The mean nearest-neighbour distance and density of crystals that contain silicon as calculated

This table holds calculated mean nearest-neighbour distance and density for 11 crystals that contain silicon. I ran the calculations in UPET 0.3.1 at the PET-OMat-S+D3(BJ) level. Unlike the other columns, the mean atomic mass comes from the formula, not from the calculations.

```
crystal	structure	mean nearest-neighbour distance (Å)	density (g/cm³)	mean atomic mass (u)
SiO2	P6_322	1.617	2.127	20.0
TiSiO4	Cmmm	1.828	4.212	23.3
SiGeO4	Fmmm	1.652	2.328	27.5
Mg2SiSnN4	I-42m	1.883	4.312	31.4
CrSi2	P6_422	2.443	5.227	36.1
Zr3Si2GeN8	C2	1.812	5.030	36.8
AgSi2P3	Imm2	2.261	3.742	42.8
SiGe5P8	Cc	2.296	3.661	45.6
ZrSiS	P4/nmm	2.588	5.064	50.5
SiTeS	Ima2	2.279	3.616	62.6
ZrSiTe	P4/nmm	2.779	6.745	82.3
```

The density of ZrSiTe, 6.745 g/cm³, is the highest in the table, and that of SiO2, 2.127 g/cm³, is the lowest. In most pairs of crystals, the one with the larger mean nearest-neighbour distance also has the higher density. The tendency does not hold for SiGe5P8 and Zr3Si2GeN8. The mean nearest-neighbour distance of SiGe5P8 is larger (2.296 Å against 1.812 Å), but its density (3.661 g/cm³) is lower than that of Zr3Si2GeN8 (5.030 g/cm³). A mean density of 5.613 g/cm³ is found for the 3 crystals that contain zirconium, against 3.653 g/cm³ for the remaining ones.